**Ionisation energy and minimum direct gap of selected films with (110) faces**

For 8 films with (110) faces, the ionisation energy and minimum direct gap given below were computed with VASP at the HSEsol level. The crystal structures were relaxed beforehand with PBE.

```
crystal       crystal structure    film  ionisation energy (eV)  minimum direct gap (eV)
CsH(110)              CsCl type  10.9 Å                    3.47                     3.48
InN(110)            zinc blende   3.6 Å                    6.14                     2.02
InSb(110)           zinc blende   4.7 Å                    5.28                     1.91
HgTe(110)           zinc blende   4.7 Å                    5.60                     1.90
InP(110)            zinc blende   6.3 Å                    5.68                     1.77
GaCuSe2(110)              I-42d  12.0 Å                    5.95                     1.75
SnS(110)                   Pnma   7.6 Å                    5.60                     1.57
NaAgO(110)         half-Heusler   6.0 Å                    4.54                     1.38
```

Of all entries, InN(110) shows the highest ionisation energy, 6.14 eV, whereas the ionisation energy of CsH(110), 3.47 eV, is the lowest. Within this table, no clear relation between the ionisation energy and the minimum direct gap is apparent.